**Comparing maximum shift of a host atom, defect formation energy and outward shift of the neighbours across point defects in crystals that contain mercury**

Each row of the table is one of 14 point defects in crystals that contain mercury. The columns hold maximum shift of a host atom, defect formation energy and outward shift of the neighbours, and these were computed in VASP with PBE.

```
crystal	crystal structure	defect	max. shift of a host atom (Å)	defect formation energy (eV)	mean outward shift of neighbours (Å)
HgZnTe2	P3m1	Te vacancy (site 3 of 6), cell of 35 atoms	0.8	1.6	-0.36
Mg2Hg3Te4S	Cm	S-on-Te antisite (site 2 of 4), cell of 30 atoms	0.4	-0.1	-0.22
Mg2Cd3Hg3Se8	P222	Hg vacancy (site 1 of 2), cell of 31 atoms	0.2	2.5	-0.16
Ba2ZnHgO4	P4/mmm	O vacancy (5-fold site), +2% biaxial strain in the (001) plane, cell of 31 atoms	0.4	1.7	-0.10
Mg5Hg3	P6_3/mcm	Hg-on-Mg antisite (5-fold site), cell of 32 atoms	0.2	0.9	-0.04
HgCdSe2	P3m1	Cd-on-Hg antisite, cell of 36 atoms	0.0	-0.8	-0.02
Ti3Hg	Pm-3n	Hg vacancy, cell of 31 atoms	0.0	2.9	-0.02
Zn2Cd3HgSe6	P3m1	Zn vacancy (site 1 of 2), cell of 35 atoms	0.3	3.0	0.00
MgZn3HgS5	R3m	Zn vacancy (site 3 of 3), cell of 29 atoms	0.1	3.8	0.03
Cd4Hg2Se3S3	P3m1	Se-on-S antisite (next to 1 Cd and 3 Hg), cell of 36 atoms	0.1	-0.1	0.09
ZnCdHgS3	P3m1	Hg-on-Zn antisite, +2% biaxial strain in the (0001) plane, cell of 24 atoms	0.2	1.1	0.16
HgCdTe2	R3m	Te-on-Cd antisite, cell of 28 atoms	0.3	2.1	0.17
Cu2HgSiTe4	I-42m	Si-on-Cu antisite, cell of 32 atoms	0.6	2.3	0.18
CdHgAsI	R3m	Hg vacancy, cell of 27 atoms	0.2	0.9	0.21
```

The Hg vacancy in CdHgAsI has the largest outward shift of the neighbours in the table, 0.21 Å. At the other end, the Te vacancy in HgZnTe2 has the smallest outward shift of the neighbours, -0.36 Å. The maximum shift of a host atom and the outward shift of the neighbours show no clear relation in this table. These defect energies are for neutral defects. The atoms that are added or removed are exchanged with the pure elements.